## Films that contain germanium, minimum direct gap and ionisation energy

The table holds the minimum direct gap and ionisation energy of 16 films that contain germanium. All values are my own calculations with PBE+D3, run in CP2K. I used structures relaxed with PBEsol as input for these calculations.

| crystal | crystal structure | film | minimum direct gap (eV) | ionisation energy (eV) |
|---|---|---|---|---|
| Cd2Ge2BiAs3(110) | – | 8 Å, Bi at the surface | 0.675 | 4.29 |
| Si3GeSn2(11-20) | P3m1 | 6.2 Å, H-capped | 1.489 | 4.77 |
| Li2GeO3(100) | Cmc2_1 | 9.6 Å | 3.804 | 6.32 |
| SiGe2Sn(11-20) | R3m | 8.2 Å, H-capped | 1.147 | 4.55 |
| Cd2Ge2As3N(110) | – | 8 Å, N at the surface | 0.694 | 4.81 |
| SiGeO4(010) | Cmmm | 12.3 Å | 2.343 | 7.74 |
| Ge7C(010) | Cm | 3.8 Å | 0.796 | 5.00 |
| GeSnO4(010) | Cmmm | 13.1 Å | 1.019 | 7.37 |
| MgGeAsP(11-20) | R3m | 8.0 Å | 0.452 | 4.95 |
| GeO2(100) | rutile | 11.1 Å | 1.992 | 8.35 |
| Ge3N4(0001) | P6_3/m | 4.6 Å | 0.429 | 6.11 |
| CdGeAs2(110) | – | 8 Å, As at the surface | 0.833 | 4.81 |
| Cd2Ge2As3P(110) | – | 8 Å, P at the surface | 0.873 | 5.03 |
| Ge2SiN4(010) | P2_1/m | 7.6 Å | 1.027 | 5.91 |
| Ge3Sn(11-20) | R3m | 6.3 Å, H-capped | 1.431 | 4.69 |
| SiGe3Sn2(11-20) | P3m1 | 8.4 Å, H-capped | 1.183 | 4.24 |

Of all entries, Li2GeO3(100) comes out with the largest minimum direct gap (3.804 eV), while Ge3N4(0001) has the smallest (0.429 eV). The ionisation energy and the minimum direct gap appear unrelated here. For the 4 entries that contain oxygen, the mean minimum direct gap comes to 2.289 eV, compared with 0.919 eV for all others.